In this section we turn to 9 crystals that contain sodium, whose band gaps were calculated with LDA using VASP and are set out in the table below. Of the quantities in the table, only the mean atomic mass is not a calculated result, being given by the formula of each crystal.

```json
[
  {"crystal": "Na2SO4 (Fddd)", "band gap (eV)": 5.25, "mean atomic mass (u)": 20},
  {"crystal": "NaPF4 (R-3m)", "band gap (eV)": 3.25, "mean atomic mass (u)": 22},
  {"crystal": "KNa2BN2 (I4/mmm)", "band gap (eV)": 2.10, "mean atomic mass (u)": 21},
  {"crystal": "NaYS2 (R-3m)", "band gap (eV)": 2.00, "mean atomic mass (u)": 44},
  {"crystal": "NaLaTi2O6 (P4/mmm)", "band gap (eV)": 1.93, "mean atomic mass (u)": 35},
  {"crystal": "NaAg2PS4 (P-42c)", "band gap (eV)": 1.32, "mean atomic mass (u)": 50},
  {"crystal": "NaVSeS (P-6m2)", "band gap (eV)": 0.23, "mean atomic mass (u)": 46},
  {"crystal": "Na2Au (I4/mcm)", "band gap (eV)": 0.00, "mean atomic mass (u)": 81},
  {"crystal": "NaTiAsCl (R3m)", "band gap (eV)": 0.00, "mean atomic mass (u)": 45}
]
```

The band gap and the mean atomic mass tend to run in opposite directions: where the band gap is larger, the mean atomic mass is mostly lower. Compare NaAg2PS4 and NaTiAsCl. Although the band gap of NaAg2PS4 is larger (1.32 eV against 0.00 eV), its mean atomic mass (50 u) is higher than the 45 u of NaTiAsCl. Band gaps calculated with LDA are usually smaller than measured ones. It should be kept in mind that such calculations say nothing about whether every one of these crystals can be made. Some exist only on paper.